**Computed densities of states near the Fermi level of crystals of two elements**

For 6 crystals of two elements I calculated the densities of states near the Fermi level with RPBE+D3, running the calculations in GPAW. The results are in the table that follows. All structures come from an earlier relaxation with PBEsol. Unlike the other columns, the mean atomic mass follows from the formula alone.

```
crystal              mean atomic mass (u)  DOS within 0.2 eV of the Fermi level (states/eV per atom)
SrIn2 (P6_3/mmc)                      106                                                       0.14
MgZn2 (cubic Laves)                    52                                                       0.23
SiC (WC type)                          20                                                       0.28
Al4Cu (Immm)                           34                                                       0.40
MgCu2 (cubic Laves)                    50                                                       0.41
LaI (NiAs type)                       133                                                       0.55
```

Of all the crystals here, LaI has the highest density of states near the Fermi level (0.55 states/eV per atom), while SrIn2 has the lowest (0.14 states/eV per atom). The mean atomic mass and the density of states near the Fermi level do not appear to be related in any clear way here.